**Crystals that contain zirconium: band gaps**

The band gaps below were calculated for 12 crystals that contain zirconium with LDA, using VASP. The structures were relaxed beforehand with PBE, a different method. Mean atomic mass is fixed by the formula and is not a result of the calculations.

| crystal | structure | band gap (eV) | mean atomic mass (u) |
|---|---|---|---|
| ZrSi5Ge3C3 | P3m1 | 0.0 | 40 |
| Sr2ZrTiO6 | Amm2 | 2.8 | 41 |
| Ba4CaZr5O15 | Cmmm | 3.0 | 51 |
| Zr2Nb3C2N3 | I4mm | 0.0 | 53 |
| ZrRuN2 | R-3m | 0.3 | 55 |
| ZrHfO4 | Cmmm | 3.5 | 56 |
| Zr3HfS8 | P-43m | 0.8 | 59 |
| ZrHf3O8 | Cmmm | 3.6 | 63 |
| ZrTiPb2O6 | Pmm2 | 2.2 | 65 |
| ZrSiGe2 | P3m1 | 0.0 | 66 |
| Zr3Hf2NbN6 | P3m1 | 0.0 | 67 |
| ZrMoTe8 | P422 | 0.0 | 121 |

Averaged over the 5 crystals that contain oxygen, the band gap is 3.0 eV. For the others it is 0.2 eV. There is no clear link between band gap and mean atomic mass here.